All distance to the site's neighbours and change in volume per atom values in the following table come from PBE calculations in the unnamed plane-wave code. The table covers 15 point defects in crystals that contain nitrogen.

| crystal | crystal structure | defect | mean distance to neighbours (Å) | change in volume (%) |
|---|---|---|---|---|
| Y2ScInN4 | I-4m2 | Pb-doped, cell of 32 atoms | 2.48 | 1.5 |
| Zr7HfN8 | C2/m | 12.5% C | 2.29 | 1.0 |
| Ta2NbN3 | P-6 | 25% Bi | 2.42 | 5.4 |
| ScAlIn2N4 | P-42m | Si-doped, cell of 32 atoms | 1.80 | -0.3 |
| AlGaPN | Pmm2 | Zn-doped, cell of 32 atoms | 2.24 | -0.2 |
| Ta3CN2 | Amm2 | Hf-doped, cell of 36 atoms | 2.23 | 0.7 |
| Hf5C3N2 | R-3m | O-doped, cell of 30 atoms | 2.39 | -0.3 |
| Zr6CN3 | R3 | F-doped, cell of 30 atoms | 2.41 | 0.9 |
| NaGe2N3 | Cmc2_1 | Si-doped, cell of 36 atoms | 2.29 | 4.1 |
| Sn3N4 | P31c | S-doped, cell of 28 atoms | 2.49 | 4.7 |
| YSc2In2N5 | Immm | 20% Si | 2.78 | 19.6 |
| Sc5In2N7 | C2/m | O-doped, cell of 28 atoms | 2.31 | -0.2 |
| AlGaAsN | Pmm2 | Si-doped, cell of 32 atoms | 2.49 | 4.3 |
| YSc2InN4 | I-4m2 | Se-doped, cell of 32 atoms | 2.56 | 4.9 |
| Mg3BN3 | P6_3/mmc | Zn-doped, cell of 56 atoms | 1.79 | 1.3 |

I see a tendency for distance to the site's neighbours and change in volume per atom to go up together, with some exceptions. Not every pair fits. The change in volume per atom of O-doped Hf5C3N2 is smaller than that of Zn-doped Mg3BN3 (-0.3 % against 1.3 %), although the distance to the site's neighbours of O-doped Hf5C3N2 is larger (2.39 Å against 1.79 Å). I split the table into the 3 crystals that contain yttrium and the remaining ones. Their mean distances to the site's neighbours are 2.61 Å and 2.26 Å. Of all entries, YSc2In2N5 with 20% Si has the largest distance to the site's neighbours, at 2.78 Å, and Zn-doped Mg3BN3 the smallest, at 1.79 Å.